The table lists the density and density of states near the Fermi level of 11 crystals of space group Cmcm, calculated with r2SCAN in VASP.

\begin{tabular}{lrr}
\hline
crystal & density (g/cm³) & DOS within 0.2 eV of the Fermi level (states/eV per atom) \\
\hline
Pd & 11.3 & 1.51 \\
HfPd & 12.9 & 0.55 \\
FeB & 6.9 & 0.48 \\
HfNi & 12.4 & 0.57 \\
MoP & 7.5 & 0.57 \\
BaBi2 & 8.1 & 0.30 \\
AuI & 9.3 & 0.31 \\
SrNiS2O & 4.4 & 0.47 \\
Cu & 8.8 & 0.26 \\
HfPt & 16.7 & 0.43 \\
CaPdS2O & 4.3 & 0.45 \\
\hline
\end{tabular}

The data give no consistent trend linking density of states near the Fermi level to density. Among the listed crystals, density of states near the Fermi level is highest for Pd (1.51 states/eV per atom) and lowest for Cu (0.26 states/eV per atom). For the subset of 3 crystals that contain palladium, the mean density of states near the Fermi level is 0.84 states/eV per atom. For the remaining crystals it is 0.42 states/eV per atom. Moving down the group, the density of states near the Fermi level drops without interruption (HfNi 0.57 states/eV per atom, HfPd 0.55 states/eV per atom, HfPt 0.43 states/eV per atom).